## Exercise: shear modulus, volume per atom and Debye temperature of crystals that contain silicon

We consider 7 crystals that contain silicon. For each of them, shear modulus, volume per atom and Debye temperature were calculated with MACE-MPA-0, using MACE.

```
crystal	shear modulus (GPa)	volume per atom (Å³)	elastic Debye temperature (K)
MnFeSi4 (I422)	68.7	12.547	534
SiGe3C2S2O2 (P1)	31.2	17.317	379
Si6GeSnC6 (R3m)	81.8	12.420	638
MgSiO3 (R32)	117.1	8.928	893
TiNiSi (half-Heusler)	70.7	14.442	505
W2Si3Ge (P4mm)	177.7	13.897	566
Nb3Si4Ge2C5 (Cm)	69.2	12.683	500
```

The volume per atom ranges from 8.928 Å³ for MgSiO3 to 17.317 Å³ for SiGe3C2S2O2. So SiGe3C2S2O2 has the largest value, and MgSiO3 has the smallest. There is a general trend between the Debye temperature and the volume per atom. It is not strict, but a higher Debye temperature mostly means a smaller volume per atom. An example against the trend is TiNiSi compared with Nb3Si4Ge2C5. With 505 K against 500 K, TiNiSi has the higher Debye temperature. Its volume per atom, however, is larger: 14.442 Å³ against 12.683 Å³.